**Table of crystals that contain titanium with their density of states near the Fermi level, volume per atom and density**

For 14 crystals that contain titanium, the table gives the density of states near the Fermi level, volume per atom and density that PBE calculations in the unnamed plane-wave code yield. We take the mean atomic mass from the chemical formula. No calculation is needed for it.

```
crystal             mean atomic mass (u)  DOS within 0.2 eV of the Fermi level (states/eV per atom)  volume per atom (Å³)  density (g/cm³)
TiVO4 (I-4m2)                      27.13                                                      0.547                 11.31            3.984
Ti4Al2CN (P-3m1)                   33.93                                                      0.455                 13.61            4.139
TiMnAsP (P3m1)                     52.18                                                      0.688                 15.56            5.567
TiSe (Pnma)                        63.42                                                      0.579                 17.61            5.979
TiTaAl2 (P2/m)                     70.70                                                      0.901                 17.03            6.894
TiTaNi2Si4 (P2/m)                  57.32                                                      0.526                 13.75            6.923
LuTiSi (P4/nmm)                    83.64                                                      0.892                 19.53            7.110
Hf2TiNbSi4 (Pmmm)                  76.26                                                      0.572                 16.51            7.671
TiTaAlC (P-3m1)                    66.95                                                      0.279                 14.25            7.804
Ti2V2WMo (C2/m)                    79.57                                                      1.250                 15.99            8.261
TiNbPb2O6 (P4/mmm)                 65.12                                                      0.255                 13.09            8.262
TiTa2CN2 (Pm)                      74.97                                                      0.375                 11.44           10.885
Hf3TiC2N2 (P4mm)                   79.42                                                      0.248                 11.72           11.252
TiPt (CsCl type)                  121.47                                                      1.466                 16.07           12.554
```

Crystals with a larger volume per atom mostly have a higher density of states near the Fermi level as well. TiSe runs against this tendency: its volume per atom is larger than that of Ti2V2WMo (17.61 Å³ against 15.99 Å³), yet its density of states near the Fermi level is lower (0.579 states/eV per atom against 1.250 states/eV per atom). Another exception comes from TiTaAlC and TiVO4. The volume per atom of TiTaAlC is larger (14.25 Å³ versus 11.31 Å³), yet TiTaAlC has a lower density of states near the Fermi level than TiVO4, with 0.279 states/eV per atom compared with 0.547 states/eV per atom. The smallest volume per atom belongs to TiVO4 (11.31 Å³), the largest volume per atom to LuTiSi (19.53 Å³). The mean volume per atom is 12.26 Å³ among the 3 crystals that contain nitrogen, compared with 15.52 Å³ among the others.

Volumes from PBE usually come out slightly larger than measured ones, which makes the densities slightly too low.